For 16 crystals of three elements we calculated the net spin moment per atom and mean nearest-neighbour distance with r2SCAN, using VASP 6.6.1. The results are collected in the table below. Note for newcomers: the mean atomic mass column comes from the chemical formula, not from the calculations.

| crystal | structure | net moment per atom (μB) | mean nearest-neighbour distance (Å) | mean atomic mass (u) |
|---|---|---|---|---|
| V3IrO8 | C2/m | 0.2 | 1.9099 | 39.4 |
| MnNF | Pmn2_1 | 0.0 | 1.8938 | 29.3 |
| Rb2Co3S4 | Fmmm | 0.3 | 2.4555 | 52.9 |
| GdPtBi | half-Heusler | 2.3 | 2.9204 | 187.1 |
| NbCo6Mo | P4/mmm | 0.7 | 2.5051 | 67.8 |
| GdRu2Si2 | I4/mmm | 1.4 | 2.5335 | 83.1 |
| ZnCo2Ge | Heusler | 0.2 | 2.4562 | 64.0 |
| NaV2O4 | spinel | 0.4 | 2.0058 | 27.0 |
| Dy2NiIr | Heusler | 2.4 | 2.9252 | 144.0 |
| CoNi6Sn | P4/mmm | 0.6 | 2.4891 | 66.2 |
| LiV2O5 | Pmmn | 0.1 | 1.7775 | 23.6 |
| HfTiBr6 | Fm-3m | 0.2 | 2.6006 | 88.2 |
| Fe2Sn3Pb | Fmm2 | 0.8 | 2.7939 | 112.5 |
| CrSO6 | P4/mmm | 0.3 | 1.6624 | 22.5 |
| MnRuSn4 | I422 | 0.6 | 2.8005 | 105.1 |
| CuSiO3 | R3c | 0.2 | 1.8101 | 27.9 |

The net spin moment per atom spans a range from 0.0 μB for MnNF up to 2.4 μB for Dy2NiIr. Sorting by net spin moment per atom and by mean nearest-neighbour distance gives broadly similar orders, since crystals with a larger net spin moment per atom tend to have a larger mean nearest-neighbour distance. When NaV2O4 and HfTiBr6 are compared, the tendency is reversed: NaV2O4 has the larger net spin moment per atom, 0.4 μB against 0.2 μB, yet its mean nearest-neighbour distance is smaller, 2.0058 Å against 2.6006 Å.